**Crystals of space group Pmc2_1 that contain carbon: formation energy, volume per atom, lattice parameter c and lattice parameter b**

We consider here 7 crystals of space group Pmc2_1 that contain carbon, whose formation energy, volume per atom, lattice parameter c and lattice parameter b were computed with r2SCAN in the unnamed plane-wave code and are listed in the table that follows.

```
crystal,formation energy (eV/atom),volume per atom (Å³),c (Å),b (Å)
Zr2SiC,-0.5171,14.665,6.78,5.0660
ZrHfSiC,-0.4704,14.377,6.72,5.0328
Hf2SiC,-0.4226,14.141,6.65,4.9909
Nb2SiC,-0.2553,14.218,6.33,5.6558
Ti2SiC,-0.5501,11.814,6.32,4.7068
Ta2SiC,-0.1927,14.025,6.28,5.6606
Nb3BC,-0.5067,12.241,6.11,6.1045
```

In most cases, the crystal with the larger lattice parameter c of a given pair is also the one with the larger volume per atom. The tendency does not hold for Hf2SiC and Nb2SiC. Although the lattice parameter c of Hf2SiC is larger (6.65 Å as against 6.33 Å), its volume per atom of 14.141 Å³ is smaller than the 14.218 Å³ of Nb2SiC.

Down the group, the volume per atom follows no single direction: Ti2SiC 11.814 Å³, Zr2SiC 14.665 Å³, Hf2SiC 14.141 Å³. The extremes of volume per atom are found in Zr2SiC (14.665 Å³) and Ti2SiC (11.814 Å³).